Table of mean nearest-neighbour distance and density for crystals of space group I4/mmm that contain sulfur

This table contains 12 crystals of space group I4/mmm that contain sulfur. Their mean nearest-neighbour distance and density were not taken from experiment but calculated with MACE-MPA-0 in MACE. No calculation is required for the mean atomic mass, which is fixed by the formula.

\begin{tabular}{lrrr}
\hline
crystal & mean nearest-neighbour distance (Å) & mean atomic mass (u) & density (g/cm³) \\
\hline
InS & 2.651 & 73.4 & 4.16 \\
YCu2PS2 & 2.485 & 51.8 & 4.13 \\
Pb5Te4S & 3.155 & 157.8 & 7.74 \\
Zr2HfS6 & 2.702 & 61.5 & 5.01 \\
Ba3Zr2S7 & 2.706 & 68.2 & 4.18 \\
ScCu2PS2 & 2.417 & 44.5 & 4.03 \\
Ba2Hf2S5O & 2.544 & 80.8 & 5.83 \\
LaCu2PS2 & 2.533 & 60.2 & 4.37 \\
Sn3SeS2 & 2.920 & 83.2 & 5.30 \\
Sn4PbTe4S & 3.088 & 122.5 & 6.42 \\
CdFe4P4S & 2.216 & 49.2 & 4.55 \\
Ba2Ti2S5O & 2.463 & 54.7 & 4.32 \\
\hline
\end{tabular}

Crystals with a higher mean atomic mass tend to have a larger mean nearest-neighbour distance as well. Against this tendency, the mean nearest-neighbour distance of Ba2Hf2S5O (2.544 Å) is smaller than that of Zr2HfS6 (2.702 Å), even though the mean atomic mass of Ba2Hf2S5O (80.8 u) is higher than that of Zr2HfS6 (61.5 u). For the series ScCu2PS2 2.417 Å, YCu2PS2 2.485 Å, LaCu2PS2 2.533 Å, where only one element changes down its group, the mean nearest-neighbour distance is found to increase monotonically.